Calculations with PBE in CP2K 2026.2 gave electron affinity, ionisation energy and minimum direct gap for 6 films with (010) faces that contain phosphorus, as tabulated below. Crystal structures were relaxed beforehand with PBEsol.

```
crystal,crystal structure,film,electron affinity (eV),ionisation energy (eV),minimum direct gap (eV)
GaIn4As4P(010),Imm2,4.2 Å,4.0,4.89,0.923
AlGa2AsP2(010),Imm2,7.8 Å,4.3,5.40,1.668
Al6Sb3As2P(010),Cm,12.5 Å,4.3,4.96,1.174
Al4AsP3(010),Cm,7.8 Å,4.3,5.66,1.524
Ga2AsP(010),Cm,5.9 Å,4.5,5.46,1.355
Al3As2P(010),Cc,11.9 Å,4.5,5.55,1.423
```

- The largest minimum direct gap in the table belongs to AlGa2AsP2(010) at 1.668 eV, the smallest to GaIn4As4P(010) at 0.923 eV.
- In most pairs of crystals, the one with the higher ionisation energy also has the larger minimum direct gap.
- The tendency does not hold for Al3As2P(010) and AlGa2AsP2(010). With ionisation energy values of 5.55 eV and 5.40 eV, the minimum direct gap of Al3As2P(010) is smaller: 1.423 eV against 1.668 eV.